**Calculated formation energy, mean nearest-neighbour distance and bulk modulus for crystals of space group P3m1**

For 13 crystals of space group P3m1, PET-OMAD-S calculations in UPET yield the formation energy, mean nearest-neighbour distance and bulk modulus shown in the table.

```
crystal      formation energy (eV/atom)  mean nearest-neighbour distance (Å)  bulk modulus (GPa)
Mg4TeSe2S                         -1.14                                 2.55                  45
CaMg2BiP                          -0.72                                 2.75                  45
HfTiWC3                           -0.67                                 2.19                 276
Zn2HgS3                           -0.59                                 2.35                  68
Ta4VWC6                           -0.50                                 2.18                 311
BeCd2TeSe2                        -0.50                                 2.46                  53
ZrVWC3                            -0.45                                 2.16                 285
Al6As5P                           -0.45                                 2.43                  70
Al6SbAs2P3                        -0.41                                 2.41                  71
ZnCd3Te4                          -0.37                                 2.75                  42
Cu3Au3Sn5Bi                       -0.11                                 2.68                  83
In3Sb2As                          -0.10                                 2.73                  45
Ge11Sn                             0.03                                 2.48                  58
```

Ta4VWC6 tops the table in bulk modulus with 311 GPa. ZnCd3Te4 sits at the bottom with 42 GPa. The mean nearest-neighbour distance and the bulk modulus mostly move in opposite directions across the table. Cu3Au3Sn5Bi and Zn2HgS3 go the other way. Cu3Au3Sn5Bi has the larger mean nearest-neighbour distance, 2.68 Å against 2.35 Å, and still its bulk modulus is higher, 83 GPa against 68 GPa. Averaged over the 3 crystals that contain carbon, the bulk modulus is 291 GPa. The other crystals average 58 GPa.

Whether all of these crystals can be made lies outside what these calculations show, and some of them exist only on paper.